Below are the Young's modulus, volume per atom and transverse speed of sound for 8 crystals that contain copper. All values come from PBEsol calculations that I ran in SIESTA 5.4.2.

| crystal | Young's modulus (GPa) | volume per atom (Å³) | transverse speed of sound (km/s) |
|---|---|---|---|
| CuPd3 (Pmmm) | 152.49 | 13.86 | 2.20 |
| Al3CuAs2Se2 (P-4m2) | 82.88 | 22.57 | 2.76 |
| LiCuSi (P-62m) | 95.65 | 13.69 | 3.02 |
| Zn2NiCuS8 (P-1) | 121.94 | 15.77 | 3.24 |
| Al3Cu (P4/mmm) | 144.27 | 14.58 | 3.71 |
| CuS (zinc blende) | 34.15 | 17.15 | 1.60 |
| CdCu5 (P6/mmm) | 149.24 | 13.42 | 2.53 |
| NiCu6Pt (P4/mmm) | 175.02 | 11.64 | 2.39 |

I find the largest volume per atom for Al3CuAs2Se2, 22.57 Å³, and the smallest volume per atom for NiCu6Pt, 11.64 Å³. Crystals with a larger volume per atom tend to have a lower Young's modulus, though not in every case. Not every crystal fits. Compared with LiCuSi, Al3Cu has a larger volume per atom (14.58 Å³ versus 13.69 Å³) but a higher Young's modulus (144.27 GPa versus 95.65 GPa). CuPd3 and LiCuSi have nearly the same volume per atom (13.86 Å³ and 13.69 Å³) but clearly different Young's moduli (152.49 GPa and 95.65 GPa).